The elastic constant C33, elastic constant C11 and bulk modulus given below for 10 crystals that contain tellurium come from calculations with PET-OMat-S+D3(BJ) in UPET 0.3.1.

| crystal | structure | C33 (GPa) | C11 (GPa) | bulk modulus (GPa) |
|---|---|---|---|---|
| InTe | R3m | 35.16 | 51 | 24.5 |
| In2TeSe | P-6m2 | 36.55 | 54 | 25.9 |
| MgZnCd2Te4 | P3m1 | 73.83 | 58 | 40.5 |
| GaTlTeSe | P-6m2 | 46.26 | 59 | 27.4 |
| BiSbTe3 | R3m | 41.89 | 63 | 34.6 |
| Zn2Hg2TeSe2S | P3m1 | 101.80 | 69 | 51.9 |
| ZnTe | wurtzite | 100.29 | 79 | 49.4 |
| Zn5Te3Se2 | I-4m2 | 70.55 | 93 | 52.9 |
| MoTeSe | P-6m2 | 74.53 | 147 | 55.4 |
| Mo4Te4Se3S | P3m1 | 66.61 | 151 | 53.4 |

At one end of the range sits MoTeSe, whose bulk modulus is 55.4 GPa, and at the other end sits InTe, with 24.5 GPa. There is a general tendency for the bulk modulus to be higher where the elastic constant C11 is higher. GaTlTeSe and MgZnCd2Te4 go against this tendency: with an elastic constant C11 of 59 GPa, GaTlTeSe exceeds MgZnCd2Te4 (58 GPa) in this respect, yet its bulk modulus, 27.4 GPa, is lower than that of MgZnCd2Te4, 40.5 GPa. Although the elastic constant C11 is almost identical for MgZnCd2Te4 (58 GPa) and GaTlTeSe (59 GPa), the bulk modulus is 40.5 GPa for the former and 27.4 GPa for the latter.